# Minimum direct gaps of crystals that contain indium

The table lists minimum direct gaps for 15 crystals that contain indium, calculated with vdW-DF2 in SIESTA. The crystal structures had been relaxed with PBEsol before these calculations. Mean atomic mass comes from the formula, not from the calculations.

```json
[
  {"crystal": "In5Cl9 (R-3c)", "minimum direct gap (eV)": 2.72, "mean atomic mass (u)": 63.8},
  {"crystal": "ScInN2 (R-3m)", "minimum direct gap (eV)": 2.57, "mean atomic mass (u)": 46.9},
  {"crystal": "ScAl2In3N6 (C2/m)", "minimum direct gap (eV)": 2.33, "mean atomic mass (u)": 44.0},
  {"crystal": "Ba3In2O6 (I4/mmm)", "minimum direct gap (eV)": 1.51, "mean atomic mass (u)": 67.1},
  {"crystal": "InGaZnO4 (R3m)", "minimum direct gap (eV)": 1.43, "mean atomic mass (u)": 44.8},
  {"crystal": "Al2GaInP4 (R3m)", "minimum direct gap (eV)": 1.36, "mean atomic mass (u)": 45.3},
  {"crystal": "Sc4AlInN6 (Cm)", "minimum direct gap (eV)": 1.24, "mean atomic mass (u)": 33.8},
  {"crystal": "Al2Ga2InP5 (R3m)", "minimum direct gap (eV)": 1.24, "mean atomic mass (u)": 46.3},
  {"crystal": "GaInP2 (I-42d)", "minimum direct gap (eV)": 1.22, "mean atomic mass (u)": 61.6},
  {"crystal": "AlGaInN3 (P3m1)", "minimum direct gap (eV)": 1.05, "mean atomic mass (u)": 42.3},
  {"crystal": "In2O3 (C2/m)", "minimum direct gap (eV)": 0.91, "mean atomic mass (u)": 55.5},
  {"crystal": "InP (zinc blende)", "minimum direct gap (eV)": 0.70, "mean atomic mass (u)": 72.9},
  {"crystal": "GaInN2 (Cm)", "minimum direct gap (eV)": 0.58, "mean atomic mass (u)": 53.1},
  {"crystal": "GaInN2 (P6_3mc)", "minimum direct gap (eV)": 0.31, "mean atomic mass (u)": 53.1},
  {"crystal": "Y2Sc4InN7 (I4mm)", "minimum direct gap (eV)": 0.26, "mean atomic mass (u)": 40.8}
]
```

Of all entries, In5Cl9 reaches the largest minimum direct gap (2.72 eV), while Y2Sc4InN7 has the smallest (0.26 eV). Mean atomic mass and minimum direct gap look unrelated across these entries.